Table of band gap, density of states near the Fermi level and density for crystals that contain selenium

This table contains 8 crystals that contain selenium. For each, the band gap, density of states near the Fermi level and density were calculated with revPBE+D3(BJ) in CP2K 2026.2.

\begin{tabular}{lrrrr}
\hline
crystal & structure & band gap (eV) & DOS within 0.2 eV of the Fermi level (states/eV per atom) & density (g/cm³) \\
\hline
AlAgSeO & Pmm2 & 0.000 & 0.122 & 4.10 \\
CuBiSe2 & R-3m & 0.000 & 0.160 & 8.37 \\
AuBiSe2 & R-3m & 0.000 & 0.260 & 10.09 \\
AgBiSe2 & P4/mmm & 0.000 & 0.270 & 8.21 \\
Cd2TeSe & R-3m & 0.000 & 0.296 & 7.31 \\
AuBiSe2 & P3m1 & 0.000 & 0.317 & 8.52 \\
InPbSe2 & P4/mmm & 0.000 & 0.318 & 7.49 \\
TeSe & zinc blende & 0.000 & 0.976 & 4.69 \\
\hline
\end{tabular}

Of all entries, AuBiSe2 (R-3m) has the highest density (10.09 g/cm³) and AlAgSeO the lowest density (4.10 g/cm³). Ordering the crystals by density of states near the Fermi level gives no recognisable order in the density. Band gaps calculated with revPBE+D3(BJ) are usually smaller than measured ones.